Listed are 8 crystals that contain oxygen together with their volumes per atom. The values were calculated in VASP with PBE+U. The column giving the mean atomic mass follows from the formula and therefore carries no computational uncertainty.

\begin{tabular}{lrrr}
\hline
crystal & structure & volume per atom (Å³) & mean atomic mass (u) \\
\hline
Cs6Ni2O5 & C2/m & 26.12 & 76.5 \\
Cs3Co5O9 & P31m & 25.53 & 49.3 \\
Ba2MnCu2O5 & Cmmm & 15.93 & 53.7 \\
CrTlS2O8 & P321 & 15.91 & 37.4 \\
YMg2VO6 & Cmcm & 13.63 & 28.4 \\
Cr2MoO6 & Aea2 & 12.64 & 32.9 \\
MnSnB2O6 & R-3 & 10.52 & 29.1 \\
CrCoO3 & R3c & 9.47 & 31.8 \\
\hline
\end{tabular}

With 26.12 Å³, Cs6Ni2O5 shows the largest volume per atom of the set, while CrCoO3, with 9.47 Å³, shows the smallest. In general, a larger volume per atom goes together with a higher mean atomic mass in this set, although the relation is not strict. An exception is YMg2VO6 compared with CrCoO3: its volume per atom is larger, 13.63 Å³ against 9.47 Å³, yet its mean atomic mass, 28.4 u, is lower than the 31.8 u of CrCoO3. For the subset of 3 crystals that contain chromium, the average volume per atom amounts to 12.67 Å³, whereas the other crystals give an average of 18.35 Å³.